Below are 6 gallium-doped crystals that contain iridium with their substitution energy and change in volume per atom, all computed at the PBEsol level using the unnamed code.

```
crystal,crystal structure,defect,substitution energy (eV),change in volume (%)
IrO2,Pa-3,"Ga-doped, cell of 24 atoms",-2.165,-0.434
NiIr2RuSi8,Cmmm,"Ga-doped, cell of 24 atoms",2.301,1.299
ThIr,Cmcm,"Ga-doped, cell of 24 atoms",0.942,1.072
Ir5Sn7,I4mm,"Ga-doped, cell of 36 atoms",0.143,-0.769
Ni3IrSi4,Pm,"Ga-doped, cell of 32 atoms",0.450,0.539
Ni3IrSi3Ge,Pm,"Ga-doped, cell of 32 atoms",0.349,0.452
```

As the change in volume per atom rises, the substitution energy mostly rises too, though not in every case. Ga-doped IrO2 runs against this trend: its change in volume per atom is larger than that of Ga-doped Ir5Sn7 (-0.434 % against -0.769 %), yet its substitution energy, at -2.165 eV, is lower than the 0.143 eV of Ga-doped Ir5Sn7.